The table lists maximum atomic spin moment and defect formation energy for 6 sulfur vacancies, calculated with PBEsol in VASP.

| crystal | crystal structure | defect | max. spin moment of an atom (μB) | defect formation energy (eV) |
|---|---|---|---|---|
| Nb4VS8 | P6_3/mmc | S vacancy (4-fold site), cell of 25 atoms | 1.671 | 3.9 |
| Cr2FeS4 | spinel | S vacancy, cell of 27 atoms | 2.843 | 3.4 |
| CrCuS2 | R3m | S vacancy (4-fold site), cell of 27 atoms | 2.890 | 3.8 |
| CaFeSO | P6_3mc | S vacancy, cell of 31 atoms | 3.442 | 3.3 |
| Mn2SeS | R-3m | S vacancy, cell of 27 atoms | 4.035 | 3.4 |
| MnCd4S5 | R3m | S vacancy (site 1 of 5), cell of 29 atoms | 4.300 | 2.6 |

Where the maximum atomic spin moment is larger, the defect formation energy is usually lower. The trend fails for the S vacancy in CrCuS2 against the S vacancy in Cr2FeS4. Maximum atomic spin moment: 2.890 μB and 2.843 μB. Defect formation energy: 3.8 eV and 3.4 eV. So the S vacancy in CrCuS2 has the larger maximum atomic spin moment, yet its defect formation energy is higher. The S vacancy in Nb4VS8 has the highest defect formation energy in the table, 3.9 eV, and the S vacancy in MnCd4S5 the lowest, 2.6 eV.

Neutral defects only. Atoms are exchanged with the pure elements.